# Point defects in crystals that contain silicon compared by maximum gap near the Fermi level and change in volume per atom

Calculations with PBEsol in VASP 6.6.1 give the maximum gap near the Fermi level and change in volume per atom shown here. The set holds 9 point defects in crystals that contain silicon.

```json
[
  {"crystal": "Si3Ge4Sn", "crystal structure": "Pmm2", "defect": "Al-doped, cell of 32 atoms", "max. gap near the Fermi level (eV)": 0.226, "change in volume (%)": 0.6},
  {"crystal": "In2Si2O7", "crystal structure": "C2/m", "defect": "Ge-doped, cell of 33 atoms", "max. gap near the Fermi level (eV)": 2.689, "change in volume (%)": 1.3},
  {"crystal": "SiB3", "crystal structure": "Imma", "defect": "S-doped, cell of 32 atoms", "max. gap near the Fermi level (eV)": 0.677, "change in volume (%)": 0.8},
  {"crystal": "Si2GeSnO8", "crystal structure": "Pm", "defect": "12.5% Al", "max. gap near the Fermi level (eV)": 2.312, "change in volume (%)": 1.0},
  {"crystal": "Si5SnC6", "crystal structure": "R3", "defect": "5% Sb", "max. gap near the Fermi level (eV)": 2.127, "change in volume (%)": 2.0},
  {"crystal": "SiO2", "crystal structure": "P4_12_12", "defect": "25% Sb", "max. gap near the Fermi level (eV)": 3.209, "change in volume (%)": 7.4},
  {"crystal": "ScNbSi2O8", "crystal structure": "I-4m2", "defect": "Hf-doped, cell of 48 atoms", "max. gap near the Fermi level (eV)": 2.943, "change in volume (%)": 1.0},
  {"crystal": "Si3Ge3N8", "crystal structure": "Imm2", "defect": "B-doped, cell of 28 atoms", "max. gap near the Fermi level (eV)": 1.540, "change in volume (%)": -1.3},
  {"crystal": "MgZnSi2O6", "crystal structure": "R3", "defect": "Sb-doped, cell of 40 atoms", "max. gap near the Fermi level (eV)": 2.792, "change in volume (%)": 6.5}
]
```

Change in volume per atom and maximum gap near the Fermi level tend to move together. Where the change in volume per atom is larger, the maximum gap near the Fermi level is mostly larger. Take Si5SnC6 with 5% Sb and Hf-doped ScNbSi2O8. Si5SnC6 with 5% Sb has the larger change in volume per atom, 2.0 % against 1.0 %. But its maximum gap near the Fermi level is smaller, 2.127 eV against 2.943 eV. Split the table in two. The 5 crystals that contain oxygen average 2.789 eV in maximum gap near the Fermi level, the others 1.143 eV.